The following minimum optical phonon frequency, density and formation energy values were obtained from SIESTA 5.4.2 calculations with LDA. The set comprised 12 crystals of space group P-3m1 that contain sulfur. No calculation was needed for the mean atomic mass, which followed from the formula.

```
crystal	min. optical phonon at Γ (cm⁻¹)	density (g/cm³)	formation energy (eV/atom)	mean atomic mass (u)
Ca2MgS3	137	2.768	-2.24	33.4
Al2SeS2	-115	3.065	-0.95	39.4
ZrTiS4	43	3.855	-1.67	44.6
BaNa2S2	114	3.210	-1.74	49.5
Ge3SeS2	-71	5.007	-0.38	60.2
Li2Ag4S3	-81	6.084	-0.37	60.2
PtSn2S6	36	5.811	-0.53	69.4
PtSnS4	44	6.413	-0.64	73.7
In2SeS2	-118	4.817	-0.40	74.5
In2SeS	20	5.229	-0.57	85.2
ReSeS	26	9.387	-0.39	99.1
Pb3SeS2	53	8.041	-0.67	127.4
```

The upper end of the minimum optical phonon frequency range was 137 cm⁻¹, for Ca2MgS3. The lower end was -118 cm⁻¹, for In2SeS2. A higher formation energy mostly went together with a lower minimum optical phonon frequency. The trend did not hold for PtSn2S6 compared with Al2SeS2. Although PtSn2S6 had the higher formation energy (-0.53 eV/atom versus -0.95 eV/atom), its minimum optical phonon frequency (36 cm⁻¹) was higher than that of Al2SeS2 (-115 cm⁻¹). The tendency likewise did not hold for Ge3SeS2 and In2SeS2. The formation energy of Ge3SeS2 was higher at -0.38 eV/atom, compared with -0.40 eV/atom for In2SeS2, while its minimum optical phonon frequency was higher, at -71 cm⁻¹ compared with -118 cm⁻¹. Of the entries, 6 contain selenium. Their mean minimum optical phonon frequency was -34 cm⁻¹, against 49 cm⁻¹ for the others.

Negative entries in the phonon frequency table represented imaginary frequencies, which showed that the structure was not stable in this form.